# Worked example: volume per atom and density of crystals that contain germanium

We look at 9 crystals that contain germanium. The table gives their volume per atom and density. The values were calculated in VASP 6.6.1 with PBE. The mean atomic mass needs no calculation of the crystal. The formula is enough.

| crystal | structure | volume per atom (Å³) | density (g/cm³) | mean atomic mass (u) |
|---|---|---|---|---|
| PtGe | P2_12_12_1 | 16.87 | 13.2 | 133.86 |
| PtGe3 | R-3m | 18.30 | 9.4 | 103.24 |
| Ni2Ge | I4/mcm | 12.71 | 8.3 | 63.34 |
| FeGe | WC type | 13.62 | 7.8 | 64.24 |
| PdGe3 | P4mm | 18.44 | 7.3 | 81.08 |
| GeSn | rock salt | 24.42 | 6.5 | 95.67 |
| GeSbTe3 | P4mm | 33.75 | 5.7 | 115.44 |
| SiGe | R-3m | 21.98 | 3.8 | 50.36 |
| Si7Ge | Amm2 | 20.82 | 2.7 | 33.65 |

- As a rule, the volume per atom is smaller in the crystals whose density is higher. The rule is not strict.
- PtGe has a higher density than Ni2Ge (13.2 g/cm³ against 8.3 g/cm³). Yet its volume per atom is larger: 16.87 Å³ against 12.71 Å³.
- PtGe takes up more volume per atom than Ni2Ge, yet it is denser. The reason is the mean atomic mass, which is 133.86 u for PtGe and 63.34 u for Ni2Ge. Since density is this mass divided by the volume per atom, the heavier atoms decide the result.
- Another exception is PtGe3 compared with FeGe. Its density is higher: 9.4 g/cm³, while FeGe has 7.8 g/cm³. Still, its volume per atom of 18.30 Å³ is larger than the 13.62 Å³ of FeGe.
- Why is PtGe3 denser than FeGe, although it has the larger volume per atom? Its atoms are heavier on average: 103.24 u against 64.24 u. Density is the mean atomic mass divided by the volume per atom, so this explains the result.

With PBE, volumes usually come out slightly too large, and densities slightly too low.